Listed below are 16 crystals of space group Pmm2 that contain platinum with their shear modulus, Debye temperature and density. All values were computed with EAM using LAMMPS.

| crystal | shear modulus (GPa) | elastic Debye temperature (K) | density (g/cm³) |
|---|---|---|---|
| AgPtMo2 | 31.9 | 212.17 | 12.317 |
| Fe2PdPt | 40.4 | 250.23 | 13.302 |
| NiCu7Ag2Pt2 | 37.1 | 252.39 | 11.905 |
| NiCu5AgPt | 37.3 | 262.59 | 11.211 |
| Fe2Ni3Pt3 | 49.2 | 265.80 | 14.855 |
| Fe2CoPt | 42.0 | 267.42 | 12.775 |
| Fe2NiPt | 44.8 | 275.28 | 12.918 |
| Fe2Ni2PdPt3 | 55.5 | 276.76 | 14.942 |
| Co3Ni2Pt3 | 57.1 | 285.24 | 14.927 |
| NiPd2Pt | 58.4 | 285.87 | 14.025 |
| FeNiPdPt | 55.1 | 290.29 | 13.326 |
| FeCoNiPt | 51.1 | 292.64 | 13.004 |
| Fe3CoNi5Pt3 | 55.3 | 303.79 | 13.120 |
| Co4NiCu5Pt2 | 55.5 | 318.86 | 11.891 |
| Fe3Co4Ni4Pt | 57.0 | 352.69 | 10.171 |
| Co4Ni2Cu5Pt | 60.1 | 355.22 | 10.421 |

Crystals with a higher shear modulus tend to have a higher Debye temperature. An exception is Co3Ni2Pt3: its shear modulus is higher than that of Fe3CoNi5Pt3 (57.1 GPa against 55.3 GPa), yet its Debye temperature is lower (285.24 K against 303.79 K). A further exception is Fe2Ni2PdPt3. Its shear modulus of 55.5 GPa is higher than the 51.1 GPa of FeCoNiPt, yet its Debye temperature of 276.76 K is lower than the 292.64 K of FeCoNiPt.